Table of lattice parameter a and density for crystals of space group P4_2nm

Below are the lattice parameter a and density of 6 crystals of space group P4_2nm. All values were calculated with PET-OMat-S, using UPET.

```
crystal    a (Å)  density (g/cm³)
MnO2      4.4626             4.93
CrO2      4.4751             4.66
MgTaNbO6  4.7917             6.15
TaNbZnO6  4.8186             6.72
ZrCuWO6   4.8591             6.63
TaNbGeO6  4.8957             6.39
```

- The density and the lattice parameter a tend to rise together.
- Compare TaNbZnO6 with TaNbGeO6: the density is 6.72 g/cm³ and 6.39 g/cm³, so TaNbZnO6 has the higher density. The lattice parameter a of TaNbZnO6 (4.8186 Å) is nevertheless smaller than that of TaNbGeO6 (4.8957 Å).
- The largest lattice parameter a belongs to TaNbGeO6 (4.8957 Å), the smallest lattice parameter a to MnO2 (4.4626 Å).